## Films with (100) faces: calculated mean nearest-neighbour distance and surface energy

The mean nearest-neighbour distance and surface energy given here for 16 films with (100) faces were obtained by calculation, with PET-OMat-S as the method and UPET 0.3.1 as the code.

\begin{tabular}{lrrrr}
\hline
crystal & crystal structure & film & mean nearest-neighbour distance (Å) & surface energy (J/m²) \\
\hline
Al2NiPt(100) & Pmn2\_1 & 4.1 Å & 2.5006 & 1.595 \\
Au3Bi(100) & Pmmn & 4.6 Å & 2.8263 & 0.659 \\
TaW5(100) & P2/m & 5.5 Å & 2.5813 & 3.507 \\
TaNbRu2(100) & P2/m & 9.0 Å & 2.6555 & 2.155 \\
TiW4(100) & C2/m & 19.4 Å & 2.6701 & 3.347 \\
Fe3NiP2(100) & Pmn2\_1 & 5.3 Å & 2.2457 & 1.903 \\
PdPt5Si3(100) & C2 & 12.3 Å & 2.4413 & 1.270 \\
V2In(100) & I4/mmm & 6.3 Å & 2.5625 & 1.972 \\
GaB2N3(100) & Imm2 & 4.1 Å & 1.5597 & 1.754 \\
ZrGa3(100) & I4/mmm & 5.9 Å & 2.7393 & 1.360 \\
Bi2SO2(100) & Pnnm & 7.6 Å & 2.3043 & 0.404 \\
BaYAs(100) & I4/mmm & 4.5 Å & 3.0308 & 0.094 \\
In5SbP4(100) & I-4m2 & 4.3 Å & 2.5469 & 0.406 \\
TiSi(100) & Cmmm & 5.4 Å & 2.6505 & 1.559 \\
ZrFe2Si2(100) & I4/mmm & 3.8 Å & 2.3698 & 2.212 \\
LaNiPtSi2(100) & I4mm & 8.3 Å & 2.5024 & 1.214 \\
\hline
\end{tabular}

Looking at the mean nearest-neighbour distance column, BaYAs(100) stands at the top with 3.0308 Å, whereas GaB2N3(100), at 1.5597 Å, has the smallest mean nearest-neighbour distance of the table. The values for mean nearest-neighbour distance and surface energy appear unrelated in this table. The crystals V2In(100) and In5SbP4(100) have nearly the same mean nearest-neighbour distance (2.5625 Å and 2.5469 Å) but clearly different values of surface energy, 1.972 J/m² and 0.406 J/m² respectively.